# Density, net spin moment per atom and volume per atom of crystals of space group Cmmm

Quantum ESPRESSO was used with PBEsol for all entries. The table holds density, net spin moment per atom and volume per atom. It covers 8 crystals of space group Cmmm.

```
crystal	density (g/cm³)	net moment per atom (μB)	volume per atom (Å³)
Fe3Co	8.5	2.3	11.03
Fe2Co3Pt	11.5	1.9	11.68
Sr4Fe4O11	5.7	0.7	11.56
AlFeCo2	7.5	1.2	11.18
MnCrO4	5.2	0.2	9.17
Ti3VO8	4.4	0.1	10.17
Mn3Zn4Cu	8.1	1.1	12.63
FeW	14.9	0.0	13.36
```

A larger volume per atom mostly goes with a higher density. The link is not strict. An exception is Sr4Fe4O11 compared with Fe3Co. Its volume per atom is larger: 11.56 Å³ versus 11.03 Å³. Its density is lower: 5.7 g/cm³ versus 8.5 g/cm³. Density is the mean atomic mass divided by the volume per atom. With mass in u and volume in Å³, multiply by 1.6605 to get g/cm³.